### Substitution energy, maximum gap near the Fermi level, change in volume per atom and distance to the site's neighbours for a set of point defects in crystals that contain tungsten

The substitution energy, maximum gap near the Fermi level, change in volume per atom and distance to the site's neighbours given below were computed for 9 point defects in crystals that contain tungsten at the r2SCAN+rVV10 level, with the unnamed plane-wave code used for all runs.

| crystal | crystal structure | defect | substitution energy (eV) | max. gap near the Fermi level (eV) | change in volume (%) | mean distance to neighbours (Å) |
|---|---|---|---|---|---|---|
| WMoS4 | P-6m2 | I-doped, cell of 24 atoms | 2.563 | 0.709 | 3.109 | 2.8068 |
| WMoSe2S2 | P-6m2 | Sc-doped, cell of 24 atoms | -0.446 | 0.337 | 2.200 | 2.5099 |
| WS2 | P6_3/mmc | Zr-doped, cell of 24 atoms | -0.665 | 0.453 | 2.044 | 2.4971 |
| WSe2 | P6_3/mmc | Hf-doped, cell of 24 atoms | -1.006 | 0.696 | 1.654 | 2.6048 |
| WMo3Te5S3 | Cm | Cl-doped, cell of 24 atoms | 1.019 | 0.337 | 0.365 | 2.4975 |
| W2SeS3 | P-3m1 | Br-doped, cell of 36 atoms | 1.447 | 0.336 | 0.057 | 2.6550 |
| WMo3Se3S5 | Cm | Re-doped, cell of 24 atoms | 1.856 | 0.577 | -0.348 | 2.4538 |
| WTe2 | P6_3/mmc | Cl-doped, cell of 24 atoms | -0.159 | 0.280 | -1.261 | 2.4943 |
| CaWO4 | I4_1/a | Sc-doped, cell of 48 atoms | 1.017 | 3.937 | -2.624 | 2.2571 |

Of all entries, I-doped WMoS4 has the largest change in volume per atom, at 3.109 %, while Sc-doped CaWO4 has the smallest change in volume per atom, at -2.624 %. Distance to the site's neighbours and change in volume per atom follow each other loosely: the crystals with a larger distance to the site's neighbours are mostly those with a larger change in volume per atom. An exception is found for Br-doped W2SeS3 and Zr-doped WS2: Br-doped W2SeS3 has the larger distance to the site's neighbours of the two (2.6550 Å against 2.4971 Å), yet its change in volume per atom is smaller (0.057 % against 2.044 %). Similar distance to the site's neighbours does not mean similar change in volume per atom here: Zr-doped WS2 and Cl-doped WTe2 are at 2.4971 Å and 2.4943 Å in distance to the site's neighbours, but at 2.044 % and -1.261 % in change in volume per atom. Averaged over the 6 crystals that contain sulfur, the change in volume per atom comes to 1.238 %, while the other crystals give a mean of -0.744 %. The energies given are for neutral defects, where atoms are exchanged with the pure elements.